Shear modulus and bulk modulus across crystals of space group P-4m2

Values for shear modulus and bulk modulus of 12 crystals of space group P-4m2 come from EAM calculations run in LAMMPS 22 Jul 2025.

\begin{tabular}{lrr}
\hline
crystal & shear modulus (GPa) & bulk modulus (GPa) \\
\hline
AlPtMo6 & 103.4 & 231.45 \\
Co3Pd3PtW & 47.9 & 224.21 \\
Fe3Pd3Pt2 & 59.0 & 214.65 \\
Fe2Ni3Pt3 & 53.0 & 195.12 \\
Fe4Ni7Pt5 & 54.4 & 192.01 \\
FeCo3Ni3Pt & 60.4 & 178.57 \\
Fe2Co3Pd3 & 54.0 & 177.48 \\
Co3Ni3Cu2 & 72.0 & 167.45 \\
Fe2Co3Au3 & 44.8 & 164.26 \\
Fe2Co3Ni3 & 60.3 & 159.93 \\
Co2Ni3Cu3 & 72.1 & 158.63 \\
Mg3Au8Pd & 32.0 & 121.30 \\
\hline
\end{tabular}

The highest shear modulus belongs to AlPtMo6 (103.4 GPa) and the lowest to Mg3Au8Pd (32.0 GPa). Sorting by the bulk modulus does not sort the shear modulus in any clear way. Averaged over the 4 crystals that contain palladium, the shear modulus is 48.2 GPa, against 65.0 GPa for the rest.